# Data for crystals that contain oxygen: band gaps

For 10 crystals that contain oxygen, the band gaps were calculated with r2SCAN, using VASP 6.6.1. The values are given in the table below. All calculations were performed on structures previously relaxed with PBE. The mean atomic mass is included for reference. It is obtained from the formula, not from the calculations.

| crystal | band gap (eV) | mean atomic mass (u) |
|---|---|---|
| LaTi2AgO6 (P4/mmm) | 2.23 | 43.9 |
| SnO2 (R32) | 2.60 | 50.2 |
| ZrHf2TiO8 (P1) | 3.58 | 52.0 |
| CaZr2PbO6 (Pmm2) | 3.71 | 52.6 |
| Sr2PdO3 (Immm) | 0.50 | 54.9 |
| SnPbO3 (Amm2) | 1.51 | 74.8 |
| Ba2Tl2CuO6 (I4/mmm) | 0.00 | 76.6 |
| SnPbSeO2 (P4/mmm) | 0.00 | 87.4 |
| HgSbO2 (R-3m) | 0.00 | 88.6 |
| TaPb2BiO6 (Pmm2) | 1.77 | 90.0 |

For most entries, a higher mean atomic mass is accompanied by a smaller band gap. CaZr2PbO6 and LaTi2AgO6 run against this tendency. Although CaZr2PbO6 has the higher mean atomic mass (52.6 u, compared with 43.9 u for LaTi2AgO6), its band gap of 3.71 eV is larger than the 2.23 eV of LaTi2AgO6. Another deviation is observed for TaPb2BiO6 relative to Ba2Tl2CuO6. The mean atomic mass of TaPb2BiO6 is higher (90.0 u versus 76.6 u), whereas the band gap of TaPb2BiO6, at 1.77 eV, is larger than that of Ba2Tl2CuO6, at 0.00 eV.